Calculated change in volume per atom and distance to the site's neighbours for point defects in crystals that contain iron

Below you will find 12 point defects in crystals that contain iron. Their change in volume per atom and distance to the site's neighbours were calculated with MEAM, and LAMMPS was the program used.

| crystal | crystal structure | defect | change in volume (%) | mean distance to neighbours (Å) |
|---|---|---|---|---|
| Fe2Ni | I4/mmm | 25% Cr, −2% biaxial strain in the (001) plane | 0.366 | 2.530 |
| Fe3Ni2 | P4/mmm | 25% Co | -0.225 | 2.549 |
| Fe9Co7 | Pm-3m | 11.1% Mn | 0.153 | 2.480 |
| FeNi | P4/mmm | Co-doped, cell of 32 atoms | -0.216 | 2.511 |
| Mn2Fe2CoNi11 | Pmmm | Cr-doped, cell of 32 atoms | -0.114 | 2.509 |
| Fe5Co3 | Im-3m | Ni-doped, cell of 32 atoms | -0.093 | 2.468 |
| Fe | fcc | 3.7% Co | -0.207 | 2.542 |
| MnFe3 | Cmmm | 25% Co | -0.872 | 2.480 |
| FeCo | CsCl type | Cr-doped, cell of 32 atoms | -0.346 | 2.442 |
| Fe2Ni3 | R-3m | 4.76% Mn | 0.375 | 2.515 |
| Mn2FeCo | P4mm | 12.5% Ni | 0.126 | 2.462 |
| MnFe2Co | P2/m | 6.25% Ni | -0.126 | 2.449 |

A quick scan shows that the distance to the site's neighbours ranges from 2.442 Å for Cr-doped FeCo up to 2.549 Å for Fe3Ni2 with 25% Co. Comparing distance to the site's neighbours and change in volume per atom in this table, no clear relation between the two appears.